Calculated mean nearest-neighbour distance, density, Fermi velocity and lattice parameter c for crystals of the WC type that contain ruthenium

For 6 crystals of the WC type that contain ruthenium, we calculated the mean nearest-neighbour distance, density, Fermi velocity and lattice parameter c with PBE in CP2K, and the results are gathered in the table below.

| crystal | mean nearest-neighbour distance (Å) | density (g/cm³) | mean Fermi velocity (×10⁵ m/s) | c (Å) |
|---|---|---|---|---|
| RuSi | 2.48 | 7.9 | 6.184 | 3.61 |
| AlRu | 2.57 | 7.5 | 6.042 | 3.90 |
| RuW | 2.75 | 15.8 | 4.979 | 4.47 |
| RuMo | 2.75 | 11.0 | 4.948 | 4.46 |
| NbRu | 2.78 | 10.0 | 3.965 | 4.44 |
| CuRu | 2.64 | 10.3 | 3.563 | 4.39 |

RuW has the largest lattice parameter c of the table, 4.47 Å. At the other end is RuSi, with 3.61 Å. Crystals with a higher density mostly have a larger lattice parameter c as well, although this is a tendency rather than a strict rule. Not every pair follows this. Although RuSi has a higher density than AlRu (7.9 g/cm³ against 7.5 g/cm³), its lattice parameter c is smaller (3.61 Å against 3.90 Å).